**Crystals that contain nitrogen: densities of states near the Fermi level**

For 13 crystals that contain nitrogen we list here the densities of states near the Fermi level, which were obtained from calculations with RPBE, carried out in VASP. The geometries on which these values rest were obtained earlier by relaxation with LDA. The column of mean atomic masses is derived from the formulae and does not depend on the calculations.

<table>
<tr><th>crystal</th><th>mean atomic mass (u)</th><th>DOS within 0.2 eV of the Fermi level (states/eV per atom)</th></tr>
<tr><td>Ti2N (I4_1/amd)</td><td>36.6</td><td>0.41</td></tr>
<tr><td>TiMo3N4 (P-3m1)</td><td>49.0</td><td>0.40</td></tr>
<tr><td>Nb2Cr2CN (P4mm)</td><td>52.6</td><td>0.40</td></tr>
<tr><td>Mn6NiPtN2 (P4/mmm)</td><td>61.1</td><td>1.18</td></tr>
<tr><td>HfTiN2 (P-6m2)</td><td>63.6</td><td>0.26</td></tr>
<tr><td>HfVN2 (P-6m2)</td><td>64.4</td><td>0.42</td></tr>
<tr><td>WMo3N4 (P-3m1)</td><td>66.0</td><td>0.43</td></tr>
<tr><td>TaNb2N3 (P-6m2)</td><td>68.1</td><td>0.09</td></tr>
<tr><td>TaMo2N3 (P-6m2)</td><td>69.1</td><td>0.45</td></tr>
<tr><td>TaRu2N3 (P-6m2)</td><td>70.9</td><td>0.98</td></tr>
<tr><td>ZrHfN2 (P-6m2)</td><td>74.4</td><td>0.25</td></tr>
<tr><td>HfMoN2 (P-6m2)</td><td>75.6</td><td>0.60</td></tr>
<tr><td>TaW2N3 (P-6m2)</td><td>98.4</td><td>0.40</td></tr>
</table>

In this table the mean atomic mass does not follow the density of states near the Fermi level in any evident manner. Of the crystals listed, Mn6NiPtN2 has the highest density of states near the Fermi level, 1.18 states/eV per atom, and TaNb2N3 the lowest, at 0.09 states/eV per atom.